The table below lists the volumes per atom of 9 crystals of space group P3m1, calculated with LDA in the unnamed code. It should be added that the mean atomic mass follows from the formula alone and is not an outcome of the calculations.

| crystal | volume per atom (Å³) | mean atomic mass (u) |
|---|---|---|
| Sn2TeSe2S | 24.83 | 93 |
| TaMo2SnSe4S4 | 19.47 | 78 |
| LaAgSO | 20.82 | 74 |
| HfTiTa2Nb2C6 | 10.80 | 71 |
| SiGe7 | 21.78 | 67 |
| MgZnSe2 | 23.40 | 62 |
| Si3Ge4Sn | 22.38 | 62 |
| Al2SbP3 | 22.79 | 45 |
| GaAlN2 | 10.64 | 31 |

Sn2TeSe2S shows the largest volume per atom in the set, 24.83 Å³, while the smallest volume per atom, 10.64 Å³, is found for GaAlN2. No clear relation between mean atomic mass and volume per atom is apparent in this table.

The volumes obtained with LDA are as a rule slightly smaller than measured ones. The densities are correspondingly slightly too high.